Computed formation energy, mean nearest-neighbour distance and effective hole mass for crystals of four elements

This table holds formation energy, mean nearest-neighbour distance and effective hole mass for 18 crystals of four elements. The calculations used r2SCAN as implemented in VASP.

```
crystal              formation energy (eV/atom)  mean nearest-neighbour distance (Å)  hole mass (mₑ)
LuYSi2O7 (C2/c)                         -3.5368                               1.7369            2.56
Sr3Si6N2O12 (P-3)                       -2.9382                               1.7571            2.16
Y2TaNbO8 (C2)                           -3.5614                               1.9592            1.82
AgAu3Bi4O8 (Imm2)                       -0.8384                               2.0733            1.68
KCu2BN2 (I4/mmm)                        -0.0415                               1.8675            1.26
Sc2AlGaO6 (P-6m2)                       -3.2972                               1.9400            1.20
MgCdSn2O4 (Pm)                          -1.6198                               2.0737            1.14
SrTi2PbO6 (I4mm)                        -3.0347                               2.0436            0.99
LaScZnO4 (I4mm)                         -2.8518                               1.9797            0.72
GaIn3Tl4Se8 (P-42m)                     -0.6716                               2.7611            0.56
HfGeSn2N4 (Cm)                          -0.4684                               1.9841            0.53
KYMgH6 (P3m1)                           -0.3406                               2.0198            0.43
Y3Sc2BN6 (P2/m)                         -1.2554                               2.1505            0.35
Ag6SbPTe6 (R3m)                         -0.0448                               2.7255            0.32
ZnCd2HgS4 (Pc)                          -0.6786                               2.4390            0.30
AlB2As2P (P3m1)                         -0.1872                               2.0823            0.30
Sr6BiSbN2 (Fm-3m)                       -1.1143                               2.8220            0.24
Al2GaSbAs2 (I-4m2)                      -0.4118                               2.5077            0.20
```

The largest effective hole mass is found for LuYSi2O7 (2.56 mₑ), the smallest effective hole mass for Al2GaSbAs2 (0.20 mₑ). Where the mean nearest-neighbour distance is larger, the effective hole mass is usually smaller. GaIn3Tl4Se8 is an exception. Its mean nearest-neighbour distance is larger than that of AlB2As2P (2.7611 Å against 2.0823 Å), but its effective hole mass is larger (0.56 mₑ against 0.30 mₑ).